For 18 crystals that contain palladium, the Fermi velocity, degree of spin polarisation near the Fermi level, density of states near the Fermi level and maximum atomic spin moment given here were computed with LDA, using SIESTA. Structural relaxation was done separately, with PBE, prior to the calculations reported here.

```
crystal,structure,mean Fermi velocity (×10⁵ m/s),degree of spin polarisation (%),DOS within 0.2 eV of the Fermi level (states/eV per atom),max. spin moment of an atom (μB)
NiPd,P-3m1,1.91,76,2.1,0.79
Ni2PdPt,Pmmm,2.31,59,1.7,0.70
Ni2Pd,I4/mmm,2.38,78,1.8,0.70
NiPd,CsCl type,2.42,54,1.7,0.71
Ni2PdPt,P4mm,2.44,62,1.6,0.78
Ni2PdPt,I4/mmm,2.45,64,1.6,0.75
CoNiPdPt,Pmmm,2.53,70,1.6,1.88
MnCoPdPt,Pmmm,2.62,32,1.3,3.40
Co2PdPt,Pmmm,2.82,72,1.3,1.82
CoPdPtRu,Pmmm,2.87,13,1.7,1.56
Fe2PdRu,P4/mmm,2.95,1,1.1,2.34
Fe2PdIr,P4/mmm,2.99,4,1.2,2.65
Fe2PdRh,P4/mmm,3.05,22,1.1,2.86
FePd3,C2/m,3.14,63,1.0,3.23
Fe2PdPt,P4mm,3.54,49,0.8,2.90
Fe2PdPt,Pmmm,4.16,52,0.7,2.90
FePd,P4/mmm,4.48,63,0.7,2.92
Fe2PdPt,P4/mmm,4.53,53,0.7,2.90
```

Separating out the 7 crystals that contain nickel gives a mean maximum atomic spin moment of 0.90 μB for that group and 2.68 μB for the remainder. Crystals with a larger maximum atomic spin moment tend to have a lower density of states near the Fermi level, though the trend is not strict. Among the crystals that break the pattern are MnCoPdPt and Fe2PdPt (P4mm), where a larger maximum atomic spin moment for MnCoPdPt (3.40 μB against 2.90 μB) goes with a higher density of states near the Fermi level (1.3 states/eV per atom against 0.8 states/eV per atom). Whether every one of these crystals can be synthesised is not something these calculations reveal, and some are known only as hypothetical structures.